Calculated density of states near the Fermi level and outward shift of the neighbours of point defects in crystals that contain phosphorus

Below are the density of states near the Fermi level and outward shift of the neighbours of 7 point defects in crystals that contain phosphorus, obtained from PBEsol calculations in Quantum ESPRESSO 7.5.

| crystal | crystal structure | defect | DOS within 0.4 eV of the Fermi level (states/eV per atom) | mean outward shift of neighbours (Å) |
|---|---|---|---|---|
| GaP | rock salt | Ga vacancy, cell of 31 atoms | 0.46 | 0.122 |
| RbTiPBr2 | P-6m2 | Ti-on-P antisite, cell of 35 atoms | 0.43 | -0.030 |
| ScRuP | P-62m | P-on-Ru antisite, cell of 27 atoms | 0.38 | 0.007 |
| Nb2PC | P6_3/mmc | C vacancy, cell of 31 atoms | 0.32 | 0.048 |
| AlGaPN | Pmm2 | Ga-on-P antisite, cell of 32 atoms | 0.15 | 0.139 |
| Ga2PN | P3m1 | Ga-on-P antisite, cell of 36 atoms | 0.09 | 0.062 |
| In2BP2N | P3m1 | N-on-P antisite (4-fold site), cell of 24 atoms | 0.09 | -0.251 |

The smallest outward shift of the neighbours, -0.251 Å, belongs to the N-on-P antisite in In2BP2N, and the largest, 0.139 Å, to the Ga-on-P antisite in AlGaPN. Across the table, the outward shift of the neighbours varies without evident dependence on the density of states near the Fermi level.